**Crystals that contain aluminium: calculated density, mean nearest-neighbour distance and formation energy**

Using MACE with MACE-MPA-0, density, mean nearest-neighbour distance and formation energy were calculated for 10 crystals that contain aluminium. The table gives the results. These calculations say nothing about whether every crystal here can be made. Several may exist only on paper.

```
crystal       structure  density (g/cm³)  mean nearest-neighbour distance (Å)  formation energy (eV/atom)
Lu2YAlO6           I4/m            7.689                                1.996                      -3.277
GdAlGa2O6            Cm            5.784                                1.914                      -2.602
LaAl4Bi3O12       Im-3m            7.993                                2.063                      -2.482
NaMgAlSe3          C2/c            3.389                                2.487                      -0.904
Cr2AlB2            Cmmm            5.353                                2.028                      -0.475
AlB3P2N2             Cm            2.989                                1.742                      -0.444
CaAlCuSb2          P3m1            4.689                                2.745                      -0.391
Al2Co3Cu3          Fmmm            7.493                                2.510                      -0.168
AlCoW            P3_112           11.156                                2.587                      -0.047
AlGa2InBi3As         Cm            6.403                                2.663                      -0.027
```

Between Lu2YAlO6 (-3.277 eV/atom) and AlGa2InBi3As (-0.027 eV/atom) lies the whole spread of formation energy in this table. Sorting by mean nearest-neighbour distance puts the crystals roughly, but not strictly, in order of rising formation energy. Compare LaAl4Bi3O12 with AlB3P2N2. The mean nearest-neighbour distance of LaAl4Bi3O12 is 2.063 Å, that of AlB3P2N2 1.742 Å, and yet the formation energy of LaAl4Bi3O12 (-2.482 eV/atom) is lower than that of AlB3P2N2 (-0.444 eV/atom). Lu2YAlO6 and Cr2AlB2 have nearly the same mean nearest-neighbour distance (1.996 Å and 2.028 Å) but clearly different formation energies: -3.277 eV/atom and -0.475 eV/atom.